Crystals of space group Pmma that contain nitrogen: density, lattice parameter b and volume per atom

Calculations with PBE in VASP 6.6.1 gave the density, lattice parameter b and volume per atom of the 11 crystals of space group Pmma that contain nitrogen in this table. The formula alone fixes the mean atomic mass, so it is not a result of the calculations.

```
crystal  density (g/cm³)  mean atomic mass (u)  b (Å)  volume per atom (Å³)
LaZrNO2             6.26                    55  4.002                 14.64
LaHfNO2             8.46                    73  3.992                 14.26
LaTiNO2             6.19                    47  3.865                 12.50
ZrHfN2             10.38                    74  3.171                 11.91
LaGeNO2             7.25                    52  3.849                 11.79
Ta2CN              14.52                    97  3.148                 11.09
TaNbCN             11.36                    75  3.052                 10.95
TaNbN2             11.67                    75  2.975                 10.73
WMoN2              12.57                    77  2.860                 10.16
NbVN2               7.31                    43  2.899                  9.76
VWN2               11.46                    66  2.815                  9.52
```

Where the volume per atom is larger, the lattice parameter b tends to be larger as well. ZrHfN2 breaks this tendency: its volume per atom is larger than that of LaGeNO2 (11.91 Å³ against 11.79 Å³), yet its lattice parameter b is smaller (3.171 Å against 3.849 Å). At 14.64 Å³, the volume per atom of LaZrNO2 is the largest. At 9.52 Å³, that of VWN2 is the smallest. Compare ZrHfN2 (volume per atom 11.91 Å³, lattice parameter b 3.171 Å) with LaGeNO2 (volume per atom 11.79 Å³, lattice parameter b 3.849 Å): close in volume per atom, clearly apart in lattice parameter b. Split the table: 4 crystals contain lanthanum, with a mean volume per atom of 13.30 Å³. The others average 10.59 Å³. PBE usually gives volumes slightly larger than measured, and so densities slightly too low.